VASP 6.6.1 was used with PBEsol for all entries. The table holds Grüneisen parameter and isotopically pure lattice thermal conductivity at 300 K. It covers 10 crystals that contain chlorine.

| crystal | structure | Grüneisen parameter at 300 K | lattice thermal conductivity at 300 K, single isotopes (W/(m K)) |
|---|---|---|---|
| SrCl2 | fluorite | 1.80 | 2.8 |
| K2PdCl4 | P4/mmm | 1.41 | 0.6 |
| LaCl3 | P6_3/m | 1.18 | 2.4 |
| Ba2PCl | R-3m | 1.52 | 1.9 |
| Ba2CuClO2 | R-3m | 1.11 | 3.2 |
| LuBi2ClO4 | P4/mmm | 1.43 | 6.0 |
| BaCl2 | fluorite | 1.75 | 3.1 |
| K2PtCl4 | P4/mmm | 1.40 | 0.6 |
| Na2BrCl | P4/mmm | 1.72 | 2.3 |
| SrClF | P4/nmm | 1.79 | 3.1 |

SrCl2 has the largest Grüneisen parameter in the table, at 1.80. Ba2CuClO2 has the smallest, at 1.11. The Grüneisen parameter and the isotopically pure lattice thermal conductivity at 300 K show no clear relation in this table.